## Crystals that contain copper: mean nearest-neighbour distances

Below are 8 crystals that contain copper. Their mean nearest-neighbour distances come from calculations with PBE in SIESTA 5.4.2. The mean atomic mass is not a calculated result. It follows from the formula.

| crystal | mean nearest-neighbour distance (Å) | mean atomic mass (u) |
|---|---|---|
| BaCu2PbO4 (Amm2) | 2.10 | 67.0 |
| NaCu4S3 (P4/mmm) | 2.45 | 46.7 |
| NiCu5AgPt (Pmm2) | 2.56 | 84.9 |
| CuPtAsI (P3m1) | 2.60 | 115.1 |
| Cu6GeSn (Pmm2) | 2.62 | 71.6 |
| Cu2Te (antifluorite) | 2.69 | 84.9 |
| Cu2AgSn (F-43m) | 2.77 | 88.4 |
| Cs2YCuBr6 (Fm-3m) | 2.95 | 89.8 |

In the table, the mean nearest-neighbour distance ranges from 2.10 Å for BaCu2PbO4 to 2.95 Å for Cs2YCuBr6. So Cs2YCuBr6 has the largest mean nearest-neighbour distance and BaCu2PbO4 the smallest mean nearest-neighbour distance. In most cases, a higher mean atomic mass goes with a larger mean nearest-neighbour distance. There may be exceptions. CuPtAsI and Cu2Te go against this trend. The mean atomic mass of CuPtAsI is higher (115.1 u against 84.9 u). But its mean nearest-neighbour distance is smaller (2.60 Å against 2.69 Å).